### Elastic constant C11, elastic constant C12 and Young's modulus for crystals of space group P-6m2

For 9 crystals of space group P-6m2 I ran MACE-MPA-0 calculations in MACE 0.3.16. The table shows the resulting elastic constant C11, elastic constant C12 and Young's modulus. Keep in mind that these calculations say nothing about whether every crystal here can be made. Some are only hypothetical.

```
crystal      C11 (GPa)  C12 (GPa)  Young's modulus (GPa)
CsBa2AsCl2        38.5       16.3                  28.07
Ti12In2TlSn      136.4      130.6                  47.35
In2AgAuO4        139.0       59.8                  90.98
Al2Ga2Cu7        190.3      100.0                 109.60
Fe3W3Sn2         205.4      134.6                 103.41
Al2CuAgO4        278.9       88.0                 188.90
Co3Cu            296.5      149.3                 199.41
NbCo6Mo          393.0      161.3                 279.07
TaNb4C2N3        540.3      253.9                 330.30
```

The Young's modulus and the elastic constant C11 follow each other fairly well: a higher Young's modulus mostly means a higher elastic constant C11, with some exceptions. It doesn't hold for every pair. For Al2Ga2Cu7 I get a Young's modulus of 109.60 GPa and an elastic constant C11 of 190.3 GPa, for Fe3W3Sn2 a Young's modulus of 103.41 GPa and an elastic constant C11 of 205.4 GPa, so Al2Ga2Cu7 has the higher Young's modulus but its elastic constant C11 is lower. TaNb4C2N3 has the highest Young's modulus in the table at 330.30 GPa, and CsBa2AsCl2 has the lowest Young's modulus at 28.07 GPa.